### Band gap and effective electron mass for crystals that contain cadmium

The table lists the band gap and effective electron mass of 12 crystals that contain cadmium, calculated with PBEsol in FLEUR. The geometries used here were relaxed with r2SCAN in a separate step. The mean atomic mass is not a calculated result. It follows from the formula.

| crystal | mean atomic mass (u) | band gap (eV) | electron mass (mₑ) |
|---|---|---|---|
| CdTe (zinc blende) | 120.00 | 0.6 | 0.049 |
| Cd4H5F3 (P-43m) | 42.64 | 0.6 | 0.304 |
| CsCdBr3 (cubic perovskite) | 97.01 | 0.7 | 0.140 |
| ZnCdRh4O8 (F-43m) | 51.24 | 0.7 | 0.866 |
| Cd3SeS2 (Imm2) | 80.05 | 0.7 | 0.084 |
| AlCdNO (Pmc2_1) | 42.35 | 0.7 | 0.209 |
| Mg2ZnCdO4 (P3m1) | 36.30 | 0.8 | 0.244 |
| YInCd2O5 (P6_3/mmc) | 56.50 | 1.0 | 0.214 |
| BeCdSeS (Pmm2) | 58.11 | 1.4 | 0.176 |
| MgCdSeS (Pmm2) | 61.94 | 1.5 | 0.163 |
| HfCdMoO6 (P312) | 53.65 | 2.1 | 1.256 |
| Cd2HF3 (Pn-3m) | 47.14 | 2.6 | 0.839 |

Crystals with a higher mean atomic mass mostly have a smaller effective electron mass. An exception appears with HfCdMoO6, whose mean atomic mass of 53.65 u exceeds that of AlCdNO (42.35 u). Its effective electron mass, 1.256 mₑ, is nevertheless larger than that of AlCdNO, 0.209 mₑ. HfCdMoO6 has the largest effective electron mass, at 1.256 mₑ. CdTe has the smallest, at 0.049 mₑ.